PBEsol calculations in VASP give the maximum atomic spin moment and formation energy shown below for 19 crystals that contain tantalum.

```
crystal       structure  max. spin moment of an atom (μB)  formation energy (eV/atom)
Hf2TaVO8           Cmm2                              1.75                     −3.1246
Ti2TaNbO8          Pnc2                              0.41                     −2.9221
TiTaV2O8             Cm                              1.32                     −2.7234
Ba2TaFeO6         Fm-3m                              3.98                     −2.6929
Ta2NbVO8           C222                              2.27                     −2.6292
Ta5V5N12           P321                              0.87                     −1.2454
Ta5Cr2WN8          C2/m                              0.61                     −0.9249
PrTaTe           P4/nmm                              1.95                     −0.4976
TaCoNiIr           Pmmm                              0.50                     −0.4431
TaVSe5             P2/m                              0.74                     −0.2950
TaAl2Co3             Cm                              0.33                     −0.2486
TaNbCo4           F-43m                              0.14                     −0.2298
Ta2Co11NiMo2       Amm2                              0.34                     −0.1944
TaVSe5             C2/m                              0.51                     −0.1761
Zr2TaCo3             Cm                              1.04                     −0.1633
Ta2Co7Mo4           R3m                              0.34                     −0.1550
TaMnH              Amm2                              1.55                     −0.1010
TaCo3Cu2             Cm                              1.13                      0.0840
ErTa            WC type                              2.48                      0.4190
```

No clear link between the maximum atomic spin moment and the formation energy appears here. The maximum atomic spin moment spans from 0.14 μB for TaNbCo4 to 3.98 μB for Ba2TaFeO6.

Calculations of this kind do not show whether all of these crystals can be made, and some exist only on paper.